# Table of maximum shift of a host atom, gap between filled and empty levels and outward shift of the neighbours: point defects in crystals that contain arsenic

The table gives maximum shift of a host atom, gap between filled and empty levels and outward shift of the neighbours for 8 point defects in crystals that contain arsenic, calculated with r2SCAN+rVV10 in the unnamed code.

| crystal | crystal structure | defect | max. shift of a host atom (Å) | gap between filled and empty levels (eV) | mean outward shift of neighbours (Å) |
|---|---|---|---|---|---|
| Al4Ga3AsP6 | R3m | Ga-on-Al antisite (site 3 of 4), cell of 56 atoms | 0.0 | 1.41 | -0.001 |
| LiAsSe2 | C2/m | Se vacancy (6-fold site), cell of 31 atoms | 0.4 | 0.26 | -0.065 |
| Ga2InSbAs2 | Imm2 | In-on-Sb antisite, −1% biaxial strain in the (001) plane, cell of 30 atoms | 0.5 | 0.23 | -0.065 |
| Ga3In4AsP6 | Cm | P-on-In antisite (site 3 of 4), cell of 28 atoms | 0.3 | 0.20 | -0.114 |
| PdAs2F12 | P-1 | As vacancy, cell of 29 atoms | 1.1 | 0.08 | 0.155 |
| InAs | Imm2 | In vacancy, +2.25% biaxial strain in the (110) plane, cell of 31 atoms | 0.3 | 0.00 | -0.224 |
| AlIn2As2P | Imm2 | Al vacancy, cell of 29 atoms | 0.3 | 0.00 | -0.168 |
| Al2In3As5 | R3m | Al vacancy (site 2 of 2), cell of 39 atoms | 2.2 | 0.00 | -0.549 |

As a rule, though not in every case, the crystals with a larger outward shift of the neighbours also have a larger gap between filled and empty levels. The tendency fails for the As vacancy in PdAs2F12 and the Se vacancy in LiAsSe2: outward shift of the neighbours 0.155 Å against -0.065 Å, gap between filled and empty levels 0.08 eV against 0.26 eV. The crystal with the larger outward shift of the neighbours, the As vacancy in PdAs2F12, has the smaller gap between filled and empty levels.